Calculated work function and density of states near the Fermi level of films with (110) faces that contain silicon

The table lists 12 films with (110) faces that contain silicon with their work function and density of states near the Fermi level. All values were calculated with PBE in GPAW 26.7.0. The atomic positions and cells had been relaxed with PBEsol before these runs.

| crystal | crystal structure | film | work function (eV) | DOS within 0.2 eV of the Fermi level (states/eV per atom) |
|---|---|---|---|---|
| Ti2Ni3Pt3Si3Ge(110) | – | 7 Å, Ti at the surface | 4.34 | 0.565 |
| BeOs4Si2Ge(110) | – | 8 Å, Ge at the surface | 4.80 | 0.554 |
| ZrTiSi2(110) | Pmn2_1 | 9.7 Å | 4.11 | 0.550 |
| Ru2SiGe(110) | P4/mmm | 6.3 Å | 4.79 | 0.581 |
| CoSi2(110) | – | 10 Å, Co at the surface | 4.71 | 0.483 |
| Zn2GaNi4Si(110) | – | 8 Å, Si at the surface | 4.77 | 0.615 |
| TiSiGe(110) | C2/c | 7.6 Å | 3.37 | 0.616 |
| TiNbSi4(110) | F222 | 8.3 Å | 4.18 | 0.478 |
| ZrSi2(110) | Cmcm | 10.7 Å | 3.11 | 0.348 |
| CoNiSi2(110) | Pmc2_1 | 8.2 Å | 4.46 | 0.418 |
| ZrSi(110) | NiAs type | 9.6 Å | 4.34 | 0.393 |
| WMoSi4(110) | Cmme | 5.9 Å | 4.82 | 0.535 |

In this table, the density of states near the Fermi level and the work function show no clear relation. Compare Zn2GaNi4Si(110) with TiSiGe(110). Their density of states near the Fermi level is close, 0.615 states/eV per atom and 0.616 states/eV per atom. But the work function is 4.77 eV for Zn2GaNi4Si(110) and 3.37 eV for TiSiGe(110).